For 9 crystals that contain silicon we calculated the band gap, effective electron mass and volume per atom with PBEsol, using CP2K, and the results are collected in the following table.

```
crystal           band gap (eV)  electron mass (mₑ)  volume per atom (Å³)
SiCO4 (I4_1md)            4.663               0.488                  9.63
SiGeO4 (Pc)               4.158               0.615                 15.30
Ba2SiGeO6 (P2_1)          3.687               0.424                 16.82
TiSi2GeO8 (Immm)          1.471               0.810                  9.03
SiGeSe2S2 (C2)            1.379               0.532                 24.60
SiGe2SnO8 (Immm)          1.354               0.214                 10.05
Zn2Si2SbAs3 (C2)          0.489               0.056                 23.25
CdAgAuSiS4 (I-4)          0.460               0.111                 21.62
Zn2SiGeAs4 (I-4)          0.420               0.033                 22.41
```

On the whole, the band gap goes up with the effective electron mass: where the effective electron mass is larger, the band gap tends to be larger too. The tendency does not hold everywhere. Compare TiSi2GeO8 and SiCO4: the effective electron mass is 0.810 mₑ for TiSi2GeO8 and 0.488 mₑ for SiCO4, while the band gap is 1.471 eV for TiSi2GeO8 and 4.663 eV for SiCO4, so the band gap of TiSi2GeO8 is smaller. The largest band gap belongs to SiCO4 (4.663 eV). The smallest band gap belongs to Zn2SiGeAs4 (0.420 eV). Among the crystals that contain oxygen, 5 in all, the mean band gap is 3.067 eV, while the remaining crystals average 0.687 eV.

These calculations say nothing about whether every crystal here can be synthesised. Some of them are known only from calculations.